### Change in volume per atom and distance to the site's neighbours in point defects in crystals that contain tungsten

The change in volume per atom and distance to the site's neighbours shown here were calculated for 13 point defects in crystals that contain tungsten with the chgnet package at the CHGNet 0.3.0+D3(BJ) level.

```
crystal	crystal structure	defect	change in volume (%)	mean distance to neighbours (Å)
WMoTeSe3	P3m1	V-doped, cell of 24 atoms	-0.74	2.5211
WMo3Se8	P-6m2	Nb-doped, cell of 36 atoms	0.32	2.5705
WSeS	Cm	12.5% As	-0.57	2.5421
MgZnW2O8	P2	F-doped, cell of 24 atoms	0.55	2.0135
W3MoSeS7	P3m1	14.3% Sb	2.20	2.7923
WMo3Se3S5	Pm	V-doped, cell of 24 atoms	-1.00	2.3944
WS2	P6_3/mmc	Zn-doped, cell of 24 atoms	0.39	2.4403
WMoO4	P-6m2	25% F, −1% biaxial strain in the (0001) plane	1.85	2.2018
WMoS4	P-6m2	25% Cl	1.07	2.4901
W2TeSe2S	P3m1	12.5% P	-0.58	2.4476
WMoSe4	P-6m2	As-doped, cell of 24 atoms	-0.15	2.5407
WMoSeS3	P3m1	8.33% Cl	0.50	2.4923
W3MoSe8	Pmm2	6.25% Br	0.59	2.6101
```

Distance to the site's neighbours and change in volume per atom do not appear to be linked in any clear way here.